For 11 crystals of space group F-43m, the Debye temperature and elastic constant C11 were calculated with SevenNet-l3i5 in SevenNet. The results follow.

```
crystal     elastic Debye temperature (K)  C11 (GPa)
TiCo4Mo                               476        340
SrTiGaIr                              238        145
BaSrHfTiO6                            519        296
CdFe5O8                               412        175
CsLiCrO4                              215         32
GaW4Se8                               226        117
CsRbHfCl6                             110         14
TaMnAlIr                              175        187
TaWMo2                                244        354
Zn4SiSnO8                             393        181
CsRbSnCl6                             124         14
```

- The elastic constant C11 and the Debye temperature broadly increase together across the table.
- TaMnAlIr and SrTiGaIr depart from this. TaMnAlIr has the higher elastic constant C11 (187 GPa against 145 GPa), yet its Debye temperature is lower (175 K against 238 K).
- Likewise, the elastic constant C11 of TaWMo2 is higher than that of BaSrHfTiO6 (354 GPa against 296 GPa), but its Debye temperature, at 244 K, is lower than that of BaSrHfTiO6 (519 K).
- The 3 crystals that contain caesium have a mean elastic constant C11 of 20 GPa, against 224 GPa for the others.